For 12 crystals of two elements, the Young's modulus and maximum zone-centre phonon frequency without LO shift were calculated with PBE using Quantum ESPRESSO, and the results are collected in the table.

```
crystal              Young's modulus (GPa)  max. phonon at Γ, no LO shift (cm⁻¹)
TlCl (CsCl type)                      21.5                                  27.0
CuI (zinc blende)                     39.9                                 124.2
Na2S (antifluorite)                   44.3                                 196.3
La3Sn (Cu3Au type)                    60.0                                 107.0
InP (zinc blende)                     79.1                                 284.0
SnAs (rock salt)                      87.6                                  81.0
MgO (Pm-3n)                           91.3                                 665.4
AlF3 (R-3c)                          110.9                                 684.9
TiZn (CsCl type)                     122.5                                 224.3
BeSe (wurtzite)                      128.1                                 548.9
WO3 (P6/mmm)                         279.4                                 948.9
Si3N4 (Fd-3m)                        583.7                                 937.1
```

Of the crystals in the table, WO3 had the highest maximum zone-centre phonon frequency without LO shift, at 948.9 cm⁻¹, and TlCl the lowest maximum zone-centre phonon frequency without LO shift, at 27.0 cm⁻¹. On the whole, the maximum zone-centre phonon frequency without LO shift was higher where the Young's modulus was higher, although the tendency was not strict. Against this tendency, SnAs had a higher Young's modulus than Na2S (87.6 GPa against 44.3 GPa) but a maximum zone-centre phonon frequency without LO shift that was lower (81.0 cm⁻¹ against 196.3 cm⁻¹). TiZn and MgO were a further exception: TiZn had the higher Young's modulus of the two (122.5 GPa against 91.3 GPa), yet its maximum zone-centre phonon frequency without LO shift was lower than that of MgO (224.3 cm⁻¹ against 665.4 cm⁻¹).